The densities of states near the Fermi level of 8 crystals of three elements were computed with r2SCAN+SOC in the unnamed plane-wave code. The table collects the results. The crystal structures had been relaxed beforehand with rVV10. The mean atomic mass needs no calculation. It follows from the formula.

```
crystal,structure,DOS within 0.2 eV of the Fermi level (states/eV per atom),mean atomic mass (u)
TiMoTe4,P-6m2,0.238,109.0
TaWO4,P-6m2,0.474,71.5
Hg2SeS,R-3m,0.462,128.1
Ga2Ge2Te5,P-3m1,0.380,102.5
GePb2C2,R3m,0.323,102.2
CdAgSb3,I4mm,0.394,117.1
Hg2SeS,Amm2,0.349,128.1
SiGe3C2,P3m1,0.265,45.0
```

At 0.474 states/eV per atom, the density of states near the Fermi level of TaWO4 is the highest in the set. The density of states near the Fermi level of TiMoTe4 is the lowest, at 0.238 states/eV per atom. Across the table, the mean atomic mass does not predict the density of states near the Fermi level in any clear way.